This entry collects electron affinity, ionisation energy and minimum direct gap for 8 films that contain oxygen. None of the values is measured: I calculated all of them in VASP with HSE06. The structures used here had been relaxed beforehand with r2SCAN, not with the method of the calculations themselves.

```
crystal	crystal structure	film	electron affinity (eV)	ionisation energy (eV)	minimum direct gap (eV)
BaSrO2(11-20)	P-6m2	3.6 Å	1.03	2.669	1.861
SrBi2O6(11-20)	P-31m	8.4 Å	5.81	8.130	2.322
V2O5(010)	Pmmn	5.8 Å	4.80	7.647	3.214
NbVO5(010)	Cm	5.6 Å	4.46	7.583	3.348
SnO2(0001)	P3_221	10.4 Å	5.13	8.513	3.390
ThSeO(100)	P4/nmm	4.0 Å	2.84	6.633	3.979
LaVO4(110)	I4_1/amd	10.5 Å	3.74	8.153	4.414
ThTi2O6(010)	C2/m	7.6 Å	2.66	7.418	4.768
```

On the whole, the ionisation energy is higher where the electron affinity is larger. The ionisation energy of V2O5(010) is lower than that of LaVO4(110) (7.647 eV against 8.153 eV), even though V2O5(010) has the larger electron affinity (4.80 eV against 3.74 eV).